Band gap and lattice parameter a across a set of crystals of space group P-43m that contain selenium

For this exercise we calculated the band gap and lattice parameter a of 6 crystals of space group P-43m that contain selenium with r2SCAN+rVV10, using VASP, and collected the results in the table. No calculation is behind the mean atomic mass. The formula of each crystal determines it.

```
crystal   band gap (eV)  mean atomic mass (u)  a (Å)
Be4SeS3             3.1                 26.40  4.937
Mg3CdSe4            2.6                 62.65  5.968
Zn4SeS3             2.4                 54.58  5.435
MgCd3Se4            1.5                 84.68  6.062
Cd4SeS3             1.3                 78.10  5.921
Hg4SeS3             0.0                122.19  5.973
```

- Of the crystals in the table, MgCd3Se4 has the largest lattice parameter a, 6.062 Å, and Be4SeS3 has the smallest, 4.937 Å.
- Compare the mean atomic mass with the lattice parameter a: where one is higher, the other is usually larger too.
- The tendency does not hold for Cd4SeS3 and Mg3CdSe4. The mean atomic mass of Cd4SeS3 is higher, 78.10 u against 62.65 u, but its lattice parameter a, 5.921 Å, is smaller than that of Mg3CdSe4, 5.968 Å.
- The series Zn4SeS3 5.435 Å, Cd4SeS3 5.921 Å, Hg4SeS3 5.973 Å changes only one element, taken from successive rows of the same group, and the lattice parameter a grows every time.
- Split the table into the 3 crystals that contain cadmium and the rest. The mean lattice parameter a is 5.984 Å in the first group and 5.448 Å in the second.